Calculated mean nearest-neighbour distance and formation energy (method SevenNet-l3i5, code SevenNet 0.13.0) are tabulated for 14 crystals that contain copper.

```
crystal              mean nearest-neighbour distance (Å)  formation energy (eV/atom)
Zn2CuO3 (C2)                                      1.9793                     -1.0384
Al4CuRu (Cmmm)                                    2.6032                     -0.4025
HfIn2Cu2SnO8 (Imm2)                               2.0591                     -1.5323
LaCuO3 (R-3c)                                     2.0694                     -2.0097
In3CuAu2 (P-3m1)                                  2.7439                     -0.1714
Cu3AuSn4 (P2/m)                                   2.6607                     -0.0529
CuAgO2 (C2/m)                                     1.9550                     -0.3523
CuRu (WC type)                                    2.6626                      0.2994
Ti4Cu3O12 (Im-3)                                  1.9101                     -2.0415
LaCuSO (P4/nmm)                                   2.3918                     -2.0694
Al2Cu3Rh3 (R-3m)                                  2.5469                     -0.3230
CuO (P4_2/mmc)                                    1.9546                     -0.5891
Al3Ga2CuO8 (Cm)                                   1.8408                     -2.2064
Ti3Cu4 (I4/mmm)                                   2.5944                     -0.1494
```

Where the mean nearest-neighbour distance is larger, the formation energy is usually higher too. The trend does not hold for LaCuSO compared with CuO. With a mean nearest-neighbour distance of 2.3918 Å against 1.9546 Å, LaCuSO still has the lower formation energy, -2.0694 eV/atom against -0.5891 eV/atom. The largest mean nearest-neighbour distance belongs to In3CuAu2 and the smallest mean nearest-neighbour distance to Al3Ga2CuO8.

Synthesisability is outside the scope of these calculations, and some entries are hypothetical.